### Mean nearest-neighbour distance, formation energy and density of crystals of space group Immm

For 16 crystals of space group Immm, we calculated the mean nearest-neighbour distance, formation energy and density using PET-OMat-S as implemented in UPET, and the results are collected here. The mean atomic mass is not a calculated result but follows directly from the formula.

| crystal | mean nearest-neighbour distance (Å) | formation energy (eV/atom) | density (g/cm³) | mean atomic mass (u) |
|---|---|---|---|---|
| SnPb2TeSe2 | 3.091 | -0.4639 | 7.315 | 136.4 |
| VW3Si8 | 2.586 | -0.3623 | 8.478 | 68.9 |
| Ti2TaC3 | 2.182 | -0.8625 | 8.196 | 52.1 |
| Mn2Fe3 | 2.484 | 0.0289 | 8.237 | 55.5 |
| CoNi2Si6 | 2.322 | -0.4122 | 4.878 | 38.3 |
| Ti3Mo2N5 | 2.104 | -1.1511 | 6.851 | 40.6 |
| Ni3Pd2 | 2.496 | 0.0343 | 10.142 | 77.8 |
| Co2Pd3Si10 | 2.373 | -0.3065 | 5.394 | 47.9 |
| Pd3Ir2 | 2.707 | 0.1406 | 15.701 | 140.7 |
| Hf4TiSi5 | 2.633 | -0.5178 | 8.008 | 90.2 |
| FeCo4 | 2.477 | 0.0194 | 8.767 | 58.3 |
| ZrW2N3 | 2.170 | -0.5072 | 12.690 | 83.5 |
| Ge2SnS3 | 2.722 | -0.2633 | 4.584 | 60.0 |
| Ni2Pt | 2.571 | -0.0754 | 13.787 | 104.2 |
| W2Mo | 2.659 | 0.3666 | 15.639 | 154.5 |
| Ta4Al8CuPt3 | 2.761 | -0.2350 | 10.369 | 99.3 |

The mean nearest-neighbour distance and the mean atomic mass broadly rise together: where the mean nearest-neighbour distance is larger, the mean atomic mass is mostly higher. Compare Mn2Fe3 and ZrW2N3: the mean nearest-neighbour distance is larger for Mn2Fe3 (2.484 Å against 2.170 Å), while the mean atomic mass of Mn2Fe3 is lower (55.5 u against 83.5 u). For Pd3Ir2 and Ge2SnS3, the mean nearest-neighbour distance is almost the same (2.707 Å and 2.722 Å), while the mean atomic mass differs markedly (140.7 u and 60.0 u).